Calculated minimum direct gap, mean nearest-neighbour distance and density for crystals that contain scandium

Below are the calculated minimum direct gap, mean nearest-neighbour distance and density of 9 crystals that contain scandium. The calculations used PBE as implemented in CP2K 2026.2.

```
crystal	structure	minimum direct gap (eV)	mean nearest-neighbour distance (Å)	density (g/cm³)
Sc2Si2O7	C2/m	4.44	1.72	3.310
Sc2O3	P-3m1	3.85	2.11	4.081
LaScAl2O6	R32	3.82	1.98	5.259
Na3ScI6	Fm-3m	2.14	3.17	3.413
ScAl2InN4	Pm	2.10	1.96	4.389
YScAl2N4	R-3m	1.60	2.17	4.696
Ba2ScTaO6	P4/mmm	1.33	2.18	6.898
YSc2GaN4	I4/mmm	0.54	2.20	5.218
Sc3In2N5	I4/mmm	0.39	2.25	5.911
```

In most pairs of crystals, the one with the larger mean nearest-neighbour distance has the smaller minimum direct gap. The tendency does not hold for Na3ScI6 and Ba2ScTaO6. Although the mean nearest-neighbour distance of Na3ScI6 is larger (3.17 Å compared with 2.18 Å), its minimum direct gap of 2.14 eV is larger than the 1.33 eV of Ba2ScTaO6. Of all the entries, Na3ScI6 reaches the largest mean nearest-neighbour distance and Sc2Si2O7 the smallest, with 3.17 Å and 1.72 Å respectively.